The table below lists density and mean nearest-neighbour distance for 11 crystals that contain barium. These are calculated values, obtained with MACE-MPA-0 using MACE 0.3.16. Keep in mind that the average atomic mass is simply worked out from the formula and involves no calculation of the crystal.

| crystal | structure | mean atomic mass (u) | density (g/cm³) | mean nearest-neighbour distance (Å) |
|---|---|---|---|---|
| BaSrPI | R3m | 95.71 | 4.223 | 3.216 |
| BaSrTi2Se6 | P4/mmm | 79.45 | 5.170 | 2.716 |
| Ba2CuO3 | Immm | 64.37 | 6.101 | 2.220 |
| BaAlSi | P-6m2 | 64.13 | 3.898 | 2.846 |
| BaTiS3 | Amm2 | 56.28 | 4.077 | 2.509 |
| Ba4Zr5SnO15 | Cmmm | 54.57 | 5.929 | 2.291 |
| BaTi2PbO6 | Fm-3m | 53.63 | 6.933 | 2.168 |
| BaTiS2O | P4/mmm | 53.06 | 4.496 | 2.422 |
| Ba2SrZr3O9 | Cmmm | 52.00 | 5.678 | 2.287 |
| BaSrZrGeO6 | F-43m | 48.48 | 6.050 | 2.144 |
| BaCaZr2O6 | Cmmm | 45.59 | 5.166 | 2.230 |

Crystals with a higher density tend to have a smaller mean nearest-neighbour distance, though this is a tendency rather than a strict rule. The trend does not hold everywhere. BaSrTi2Se6 has a higher density than BaTiS2O (5.170 g/cm³ vs. 4.496 g/cm³), and still its mean nearest-neighbour distance (2.716 Å) is larger than that of BaTiS2O (2.422 Å). Another exception shows up when Ba4Zr5SnO15 is compared with BaCaZr2O6. The density of Ba4Zr5SnO15 is higher, 5.929 g/cm³ against 5.166 g/cm³, yet its mean nearest-neighbour distance is larger: 2.291 Å for Ba4Zr5SnO15 and 2.230 Å for BaCaZr2O6.